### Films with (11-20) faces: electron affinity and band gap

Each row is one of 9 films with (11-20) faces, with its calculated electron affinity and band gap. The method was vdW-DF2, and the program was SIESTA 5.4.2. Before these calculations, each structure was relaxed with PBEsol.

```
crystal	crystal structure	film	electron affinity (eV)	band gap (eV)
Al2Ga2InP5(11-20)	R3m	5.9 Å	4.894	0.70
InGaZnO4(11-20)	R3m	6.6 Å	4.977	1.65
Sc3C2F(11-20)	P-3m1	8.3 Å	2.602	0.44
CsKBr2(11-20)	P-3m1	9.4 Å	1.701	4.00
GaInN2(11-20)	P3m1	10.1 Å	4.899	0.76
AlGaInN3(11-20)	P3m1	6.5 Å	4.520	1.16
ZnCd2HgO4(11-20)	P3m1	5.2 Å	4.811	0.94
Al3SbAs2(11-20)	P3m1	6.2 Å	4.847	0.30
CsNiCl3(11-20)	P6_3/mmc	7.1 Å	4.237	1.22
```

The band gap ranges from 0.30 eV for Al3SbAs2(11-20) to 4.00 eV for CsKBr2(11-20). Band gap and electron affinity show no clear relation in this table.